Below you'll find densities of states near the Fermi level of 10 crystals that contain copper, as calculated with PBEsol in Elk 10.4.9. Before these runs, all structures were relaxed with r2SCAN. Mean atomic masses are taken from the formulas rather than calculated.

| crystal | structure | mean atomic mass (u) | DOS within 0.2 eV of the Fermi level (states/eV per atom) |
|---|---|---|---|
| TaCuIr2 | P4/mmm | 157 | 0.182 |
| BeCu3Te4 | P-43m | 89 | 0.602 |
| Ni2CuSn | F-43m | 75 | 0.557 |
| Ni2CuSn | Heusler | 75 | 0.547 |
| AlCu2Mo3 | P4/mmm | 74 | 0.583 |
| Nb3AlCu2 | P4/mmm | 72 | 0.666 |
| Al3Ni2Cu3 | C2/m | 49 | 0.342 |
| AlCu | P4/mmm | 45 | 0.298 |
| Al3NiCu2 | P-3m1 | 44 | 0.202 |
| BeCu3S4 | P-43m | 41 | 0.561 |

Nb3AlCu2 has the highest density of states near the Fermi level here (0.666 states/eV per atom), and TaCuIr2 the lowest (0.182 states/eV per atom). There's no obvious connection between mean atomic mass and density of states near the Fermi level in these numbers.